For 8 crystals of space group R3m, the volume per atom, formation energy and Fermi velocity were calculated with LDA, using SIESTA, and are summarised in the table.

| crystal | volume per atom (Å³) | formation energy (eV/atom) | mean Fermi velocity (×10⁵ m/s) |
|---|---|---|---|
| MgCuO2 | 11.28 | -1.799 | 2.0 |
| ZrHfC | 15.95 | -0.728 | 4.1 |
| NbVBC | 10.19 | -0.552 | 3.8 |
| BePbTeS | 22.07 | -0.505 | 12.0 |
| ZrVC | 13.28 | -0.491 | 3.1 |
| CuPbTeS | 23.64 | -0.082 | 6.5 |
| GaAgTeSe | 24.39 | 0.019 | 4.7 |
| CdCoTe2 | 26.77 | 0.192 | 3.3 |

Values of the volume per atom range from 10.19 Å³ for NbVBC to 26.77 Å³ for CdCoTe2. The formation energy and the volume per atom tend to rise together, with a higher formation energy usually accompanied by a larger volume per atom. The tendency does not hold for NbVBC compared with MgCuO2. With formation energy values of -0.552 eV/atom and -1.799 eV/atom, their volumes per atom are 10.19 Å³ and 11.28 Å³, so the volume per atom of NbVBC is smaller. Among the 4 crystals that contain tellurium, the volume per atom averages 24.22 Å³, against 12.67 Å³ among the others.